Computed effective electron mass, minimum direct gap and effective hole mass of crystals that contain chlorine

For 11 crystals that contain chlorine, the table gives the effective electron mass, minimum direct gap and effective hole mass as calculated with r2SCAN. The calculations were run in Quantum ESPRESSO 7.5. Before these calculations, the structures had been relaxed with PBEsol.

| crystal | structure | electron mass (mₑ) | minimum direct gap (eV) | hole mass (mₑ) |
|---|---|---|---|---|
| LiNbCl6 | R-3 | 1.670 | 2.567 | 1.552 |
| CsKHCl | P4mm | 0.901 | 3.683 | 1.142 |
| SrICl | half-Heusler | 0.622 | 4.833 | 0.904 |
| SrClF | P4/nmm | 0.540 | 6.558 | 1.562 |
| BaClF | P4/nmm | 0.535 | 5.957 | 1.600 |
| Sr2H2BrCl | P4mm | 0.513 | 4.376 | 0.849 |
| LiCl | rock salt | 0.465 | 7.393 | 1.147 |
| Sr3NCl3 | Pm-3m | 0.451 | 1.503 | 0.594 |
| KCl | rock salt | 0.443 | 5.818 | 1.680 |
| Sr3PCl3 | Pm-3m | 0.434 | 1.940 | 0.446 |
| NaCl | rock salt | 0.400 | 5.944 | 1.322 |

I don't see a clear connection between the effective electron mass and the effective hole mass in these results. Of all the crystals here, LiNbCl6 has the largest effective electron mass (1.670 mₑ), while NaCl has the smallest (0.400 mₑ).